A table of band gaps for crystals that contain gallium

We calculated the band gaps of 9 crystals that contain gallium with PBE, using GPAW, and collected the results in the table. All structures had first been relaxed with a separate method, PBEsol. You can get the mean atomic mass from the formula alone, without any calculation of the crystal.

\begin{tabular}{lrrr}
\hline
crystal & structure & mean atomic mass (u) & band gap (eV) \\
\hline
GaAlP2 & P2/m & 40 & 0.66 \\
Ga5As3P2 & Cm & 64 & 1.05 \\
AlGa3As2N2 & Cmm2 & 52 & 0.00 \\
Ga2AsP & C2/m & 61 & 0.42 \\
Ga4SbAs2P3 & Cm & 64 & 0.23 \\
Ga2S3 & Cc & 47 & 1.82 \\
MgGa2O4 & spinel & 33 & 3.48 \\
Ga2AsP & Cmm2 & 61 & 1.20 \\
GaFeO3 & R3c & 35 & 0.17 \\
\hline
\end{tabular}

Start with the extremes: the band gap is largest for MgGa2O4, at 3.48 eV, and smallest for AlGa3As2N2, at 0.00 eV. There is no clear tendency between band gap and mean atomic mass among these crystals. Mean band gap: 0.58 eV for the 5 crystals that contain arsenic, 1.53 eV for all others.